### Results for crystals of space group F-43m: band gaps

VASP 6.6.1 was used with PW91 to calculate the band gaps of 10 crystals of space group F-43m. The table gives the results. The mean atomic mass was worked out from the formula. The calculations did not produce it.

| crystal | mean atomic mass (u) | band gap (eV) |
|---|---|---|
| NiCuAgSn | 87 | 0.000 |
| CaLiSn2 | 71 | 0.000 |
| VMnCr4O8 | 32 | 0.000 |
| MoTeS | 85 | 0.000 |
| CaLiZn2 | 44 | 0.000 |
| TaMnAlCo | 80 | 0.155 |
| PtTeS | 118 | 0.654 |
| Hf5GeN8 | 77 | 0.724 |
| SrCaOsH6 | 36 | 2.534 |
| BaSrZrSnO6 | 53 | 3.955 |

The band gap and the mean atomic mass are not clearly related here.